Values of effective electron mass, band gap and effective hole mass for crystals of space group P1

We calculated effective electron mass, band gap and effective hole mass for 11 crystals of space group P1. The method was LDA and the program was VASP 6.6.1. The results are collected in the table below. The mean atomic mass is not a calculated result. It follows directly from the formula of each crystal.

```
crystal	electron mass (mₑ)	band gap (eV)	mean atomic mass (u)	hole mass (mₑ)
AlInCu2SeS3	0.12	0.70	55.51	0.4
Mg3Zn5Te2Se6	0.12	1.17	70.55	0.3
ScAl6Ga3In2P12	0.29	1.44	42.39	0.4
ZrHf3Te2S2O4	0.71	1.59	84.17	0.6
ScAlGa2In2N6	0.26	1.95	43.76	2.1
Y2AlGa2InN6	0.38	2.32	45.26	1.5
Zn4SiGe3N8	0.24	2.46	38.72	0.7
Zr2HfTiO8	2.27	2.83	44.73	2.8
Si2GeN4	0.50	3.86	26.40	1.5
Mg4Si3GeN8	0.35	3.92	22.89	1.5
Si9Ge3N16	0.57	4.07	24.81	1.4
```

Compare the columns for band gap and effective hole mass. Where the band gap is larger, the effective hole mass is mostly larger too. Si9Ge3N16 and ScAlGa2In2N6 go against this tendency. Si9Ge3N16 has the larger band gap of the two (4.07 eV and 1.95 eV), but its effective hole mass of 1.4 mₑ is smaller than that of ScAlGa2In2N6, which is 2.1 mₑ.